Using PySCF at the LDA level, we computed the band gaps of 14 crystals that contain titanium. The table collects these results. We did not relax the structures again, since they had already been relaxed with r2SCAN. Unlike the other values, the mean atomic mass needs no calculation beyond the formula.

```
crystal                    band gap (eV)  mean atomic mass (u)
Li2TiN2 (P-3m1)                     0.85                 17.95
TiSi2O6 (C2)                        4.22                 22.23
TiO2 (P6_222)                       3.27                 26.62
Ti2CN (P-3m1)                       0.00                 30.44
Sr2TiFeO6 (Fm-3m)                   0.00                 37.49
HfTi3O8 (Cmmm)                      1.15                 37.51
Ti4O (Pm-3m)                        0.00                 41.49
Sr2TiRuO6 (P4/mmm)                  0.00                 42.02
ZrTiMo2Si4 (Pmm2)                   0.00                 55.42
PbTiO3 (cubic perovskite)           1.56                 60.61
TiGeSnC (P3m1)                      0.00                 62.80
TiPdSn (half-Heusler)               0.53                 91.00
TiGaAu (half-Heusler)               0.64                104.85
TiPtGe (half-Heusler)               0.90                105.19
```

We looked for a link between the mean atomic mass and the band gap in this table and found none that is clear.

Not all of these crystals need be possible to make. The calculations do not settle that question, and some entries exist only on paper.